The values below are density and mean nearest-neighbour distance of 18 crystals of space group P3m1 that contain phosphorus, computed with PET-OMAD-S as implemented in UPET. The mean atomic mass requires no calculation beyond the formula itself.

```
crystal,density (g/cm³),mean nearest-neighbour distance (Å),mean atomic mass (u)
AlGa5P6,3.85,2.354,46.8
Al6SbAs2P3,3.23,2.414,43.9
GaInSbP3,4.52,2.487,66.5
Al4Bi2SbP,5.03,2.582,84.8
Al4Ga4AsP7,3.42,2.367,42.4
Al3Ga3Sb5P,4.70,2.579,77.5
In6As5P,5.45,2.613,91.2
Al3In3As5P,4.60,2.491,69.2
AlIn2AsP2,4.44,2.473,65.6
Al5BPN5,3.17,1.852,20.6
B3AsP2,3.83,1.968,28.2
Ga2InSbP2,4.99,2.463,73.0
AlB2P3,2.76,2.023,23.6
ScGa2B3P6,3.52,2.120,33.6
In2AsP,5.20,2.572,83.9
CaMg2BiP,4.35,2.753,65.7
GaIn2As2P,5.22,2.493,80.0
Al2GaPN2,3.72,1.990,30.4
```

The density generally follows the mean atomic mass: a higher mean atomic mass mostly comes with a higher density. Against this tendency, Al6SbAs2P3 combines a higher mean atomic mass than B3AsP2 (43.9 u against 28.2 u) with a density that is lower (3.23 g/cm³ against 3.83 g/cm³). The heavier atoms of Al6SbAs2P3 do not make it the denser crystal, because they take up more room (22.52 Å³ per atom against 12.23 Å³ for B3AsP2). Since density is mean atomic mass over volume per atom, this difference in volume decides the comparison. For the 4 crystals that contain boron, the mean density comes to 3.32 g/cm³. The remaining crystals average 4.48 g/cm³. The highest density in the table belongs to In6As5P (5.45 g/cm³), the lowest to AlB2P3 (2.76 g/cm³).